# Crystals that contain yttrium: density, mean nearest-neighbour distance, band gap and formation energy

Here are calculated values for 9 crystals that contain yttrium, covering density, mean nearest-neighbour distance, band gap and formation energy, obtained with r2SCAN using VASP.

| crystal | structure | density (g/cm³) | mean nearest-neighbour distance (Å) | band gap (eV) | formation energy (eV/atom) |
|---|---|---|---|---|---|
| YAlO3 | Imma | 5.38 | 1.96 | 4.95 | -3.680 |
| YAlNi | P-62m | 5.36 | 2.68 | 0.00 | -0.613 |
| YIn3N4 | P2_1/m | 7.72 | 2.32 | 1.01 | -0.480 |
| YC2 | I4/mmm | 4.49 | 1.68 | 0.00 | -0.452 |
| YAlPt | P-62m | 8.76 | 2.76 | 0.00 | -1.227 |
| YGa3Te4 | I422 | 6.22 | 2.90 | 0.00 | -0.495 |
| Y2Mg3Ag5 | Amm2 | 5.94 | 2.75 | 0.00 | -0.081 |
| YIn3O6 | Pm | 7.00 | 2.17 | 2.02 | -2.280 |
| LaYMgO4 | Aem2 | 5.77 | 2.09 | 4.32 | -3.516 |

Of all the entries, Y2Mg3Ag5 shows the highest formation energy (-0.081 eV/atom) and YAlO3 the lowest (-3.680 eV/atom). There is a general tendency for the formation energy to be lower where the band gap is larger, with some exceptions. The trend breaks for YIn3N4 relative to YAlPt, where a larger band gap (1.01 eV rather than 0.00 eV) comes with a formation energy that is higher, namely -0.480 eV/atom rather than -1.227 eV/atom. Taking only the 3 crystals that contain oxygen, the average formation energy is -3.159 eV/atom, compared with -0.558 eV/atom for those that do not.